The 8 crystals that contain lead in the table are listed with their density, mean nearest-neighbour distance and Debye temperature. These were obtained from calculations with EAM in LAMMPS.

\begin{tabular}{lrrrr}
\hline
crystal & structure & density (g/cm³) & mean nearest-neighbour distance (Å) & elastic Debye temperature (K) \\
\hline
Cu3Pb & R-3m & 10.900 & 2.6040 & 217 \\
Cu2Pb & I4/mmm & 10.368 & 2.7138 & 189 \\
Al2Pb & CdI2 type & 6.362 & 2.9192 & 156 \\
AgPb & P4/nmm & 11.088 & 2.9821 & 135 \\
Au3Pb & Cu3Au type & 16.511 & 3.0502 & 130 \\
Ag3Pb & Cu3Au type & 10.850 & 3.0624 & 156 \\
Al3Pb & Cu3Au type & 5.555 & 3.1229 & 140 \\
AlPb3 & Cu3Au type & 9.838 & 3.3826 & 131 \\
\hline
\end{tabular}

Highest value of Debye temperature: Cu3Pb, 217 K. Lowest value: Au3Pb, 130 K. A larger mean nearest-neighbour distance generally goes with a lower Debye temperature. Compare Ag3Pb with AgPb: the mean nearest-neighbour distance is 3.0624 Å and 2.9821 Å, so Ag3Pb has the larger mean nearest-neighbour distance. The Debye temperature of Ag3Pb (156 K) is nevertheless higher than that of AgPb (135 K).